### Maximum atomic spin moment, defect formation energy and maximum shift of a host atom for a set of point defects in crystals that contain tellurium

I calculated the maximum atomic spin moment, defect formation energy and maximum shift of a host atom of 7 point defects in crystals that contain tellurium with r2SCAN+rVV10 in the unnamed code, and the results are in the table below.

| crystal | crystal structure | defect | max. spin moment of an atom (μB) | defect formation energy (eV) | max. shift of a host atom (Å) |
|---|---|---|---|---|---|
| MoTe2 | R3m | Mo vacancy, cell of 35 atoms | 0.4 | 3.8 | 0.30 |
| V2Mo2Te7Se | P3m1 | Mo vacancy (site 1 of 2), cell of 35 atoms | 1.2 | 3.8 | 0.09 |
| FeTe | P4/nmm | Fe-on-Te antisite, cell of 32 atoms | 3.2 | 2.4 | 0.25 |
| W3MoTe4Se4 | Pm | Te vacancy (site 2 of 4), cell of 23 atoms | 0.0 | 2.9 | 0.10 |
| Tl2HgSiTe4 | I-42m | H interstitial, cell of 33 atoms | 0.2 | 0.9 | 0.88 |
| Mo2TeS3 | P3m1 | Mo-on-Te antisite, cell of 24 atoms | 1.6 | 3.5 | 0.06 |
| MgMnTeO6 | P312 | Mn interstitial, cell of 28 atoms | 2.6 | -0.2 | 2.07 |

Looking down the columns, the crystals with the higher defect formation energy usually have the smaller maximum shift of a host atom. Compare the Mo vacancy in MoTe2 and the Te vacancy in W3MoTe4Se4: the defect formation energy is higher for the Mo vacancy in MoTe2 (3.8 eV, against 2.9 eV), but the maximum shift of a host atom is larger (0.30 Å, against 0.10 Å). On average, the maximum shift of a host atom is 0.14 Å for the 4 crystals that contain molybdenum and 1.07 Å for the remaining ones.